Crystals of the CsCl type that contain selenium: mean nearest-neighbour distances

Using WC in GPAW 26.7.0, the mean nearest-neighbour distances were calculated for 6 crystals of the CsCl type that contain selenium, and the results are tabulated below. The mean atomic mass is not a calculated result but follows from the formula.

```
crystal,mean nearest-neighbour distance (Å),mean atomic mass (u)
CaSe,3.117,59.52
GeSe,2.948,75.80
SrSe,3.256,83.30
SnSe,3.122,98.84
BaSe,3.404,108.15
PbSe,3.206,143.09
```

Where the mean atomic mass is higher, the mean nearest-neighbour distance is mostly larger too. Compare GeSe with CaSe: the mean atomic mass is 75.80 u against 59.52 u, so higher for GeSe, while the mean nearest-neighbour distance of GeSe is smaller, 2.948 Å against 3.117 Å. Of all the entries, BaSe has the largest mean nearest-neighbour distance, at 3.404 Å. The smallest mean nearest-neighbour distance, 2.948 Å, is found for GeSe.